Table of density and volume per atom: crystals of space group I4/m

I computed the density and volume per atom for 11 crystals of space group I4/m with PBEsol, using SIESTA, and collect the results in the following table.

```
crystal    density (g/cm³)  volume per atom (Å³)
Li4WO4                 4.9                  10.5
CoNi4Si10              4.9                  12.9
Sc2ZnGeO6              5.2                  10.4
Sr2ZrHfO6              6.6                  13.6
Ca2TaBiO6              6.7                  14.0
Ba2CaWO6               6.7                  14.7
Sr2ZnWO6               6.9                  12.4
Ba2SnPbO6              7.7                  15.1
Ba2TaBiO6              8.1                  15.7
ScAg4                  9.3                  17.1
Pt4W                  21.3                  15.0
```

The volume per atom is nearly the same for Ba2SnPbO6 and Pt4W (15.1 Å³ and 15.0 Å³), yet their densities differ clearly: 7.7 g/cm³ and 21.3 g/cm³. In most cases, the crystal with the larger volume per atom also has the higher density. I note an exception in Sr2ZrHfO6 and Sr2ZnWO6: Sr2ZrHfO6 has the larger volume per atom (13.6 Å³, against 12.4 Å³ for Sr2ZnWO6), while its density of 6.6 g/cm³ is lower than the 6.9 g/cm³ of Sr2ZnWO6. The density is the mean atomic mass divided by the volume per atom. With the mass in u and the volume in Å³, I multiply by 1.6605 to get g/cm³. Split into two groups, the table gives a mean density of 6.6 g/cm³ for the 8 crystals that contain oxygen and 11.8 g/cm³ for all others.